Listed here are 14 crystals of three elements and their effective hole mass and formation energy, each value calculated by SIESTA 5.4.2 with PBEsol+D3.

```json
[
  {"crystal": "In2SeS", "structure": "R3m", "hole mass (mₑ)": 0.14, "formation energy (eV/atom)": -0.58},
  {"crystal": "Cd5Te4Se", "structure": "I-4", "hole mass (mₑ)": 0.16, "formation energy (eV/atom)": -0.31},
  {"crystal": "GaInP2", "structure": "P3m1", "hole mass (mₑ)": 0.19, "formation energy (eV/atom)": -0.26},
  {"crystal": "Al3SbAs2", "structure": "I-4m2", "hole mass (mₑ)": 0.21, "formation energy (eV/atom)": -0.31},
  {"crystal": "Ga2SeS", "structure": "R3m", "hole mass (mₑ)": 0.28, "formation energy (eV/atom)": -0.67},
  {"crystal": "In2HgS4", "structure": "I-4", "hole mass (mₑ)": 0.29, "formation energy (eV/atom)": -0.64},
  {"crystal": "AlAuS2", "structure": "I-42d", "hole mass (mₑ)": 0.56, "formation energy (eV/atom)": -0.68},
  {"crystal": "MgZnI4", "structure": "P2/m", "hole mass (mₑ)": 0.68, "formation energy (eV/atom)": -1.21},
  {"crystal": "ZnGeBr6", "structure": "R3", "hole mass (mₑ)": 1.05, "formation energy (eV/atom)": -0.89},
  {"crystal": "Si2SnN4", "structure": "P2_1/m", "hole mass (mₑ)": 1.23, "formation energy (eV/atom)": -0.83},
  {"crystal": "SrMgO4", "structure": "I422", "hole mass (mₑ)": 1.38, "formation energy (eV/atom)": -1.76},
  {"crystal": "Lu2SO2", "structure": "Ima2", "hole mass (mₑ)": 1.64, "formation energy (eV/atom)": -3.17},
  {"crystal": "Rb4HCl3", "structure": "P4/mmm", "hole mass (mₑ)": 1.79, "formation energy (eV/atom)": -1.79},
  {"crystal": "Ca4H3F5", "structure": "P-43m", "hole mass (mₑ)": 2.13, "formation energy (eV/atom)": -2.87}
]
```

Of all entries, GaInP2 has the highest formation energy, −0.26 eV/atom, and Lu2SO2 the lowest formation energy, −3.17 eV/atom. On the whole, effective hole mass runs against formation energy: the higher the formation energy, the smaller the effective hole mass, with exceptions. One exception: the formation energy of GaInP2 is higher than that of In2SeS, −0.26 eV/atom against −0.58 eV/atom, yet its effective hole mass, 0.19 mₑ, is larger than 0.14 mₑ.